Density, net spin moment per atom and volume per atom of crystals that contain hafnium

The following table holds calculated values. It gives the density, net spin moment per atom and volume per atom for 9 crystals that contain hafnium. The calculations used PBEsol in VASP 6.6.1. Mean atomic mass comes directly from the formula. The calculations do not produce it.

| crystal | structure | mean atomic mass (u) | density (g/cm³) | net moment per atom (μB) | volume per atom (Å³) |
|---|---|---|---|---|---|
| Hf2VNi | P4/mmm | 116.7 | 12.0 | 0.055 | 16.1 |
| HfNb2MnP2 | Pmn2_1 | 80.2 | 9.0 | 0.307 | 14.8 |
| HfRuPb2O6 | I4/m | 79.0 | 10.2 | 0.200 | 12.9 |
| HfVSiC | R3m | 67.4 | 8.4 | 0.093 | 13.3 |
| Hf2TaVO8 | Cmm2 | 59.7 | 8.5 | 0.167 | 11.6 |
| Hf2TiWO8 | C222 | 59.7 | 7.7 | 0.127 | 12.9 |
| HfVO4 | I4_1md | 48.9 | 7.4 | 0.167 | 11.0 |
| HfTiNb2O8 | Pmmm | 45.0 | 6.5 | 0.032 | 11.6 |
| HfTi2MoO8 | Pmmm | 41.5 | 6.2 | 0.158 | 11.1 |

Where the density is higher, the mean atomic mass is usually higher too. Compare HfRuPb2O6 with HfNb2MnP2. The density is higher for HfRuPb2O6 (10.2 g/cm³ against 9.0 g/cm³). The mean atomic mass is lower for HfRuPb2O6 (79.0 u against 80.2 u). This runs against the tendency. Why is HfNb2MnP2 the less dense crystal? Its atoms are heavier than those of HfRuPb2O6. But they also occupy more space, with 14.8 Å³ per atom against 12.9 Å³. Density equals mean atomic mass over volume per atom. The larger volume outweighs the larger mass. Among these crystals, the density is highest for Hf2VNi (12.0 g/cm³). It is lowest for HfTi2MoO8 (6.2 g/cm³). The mean density is 6.8 g/cm³ for the 3 crystals that contain titanium. It is 9.2 g/cm³ for all other crystals.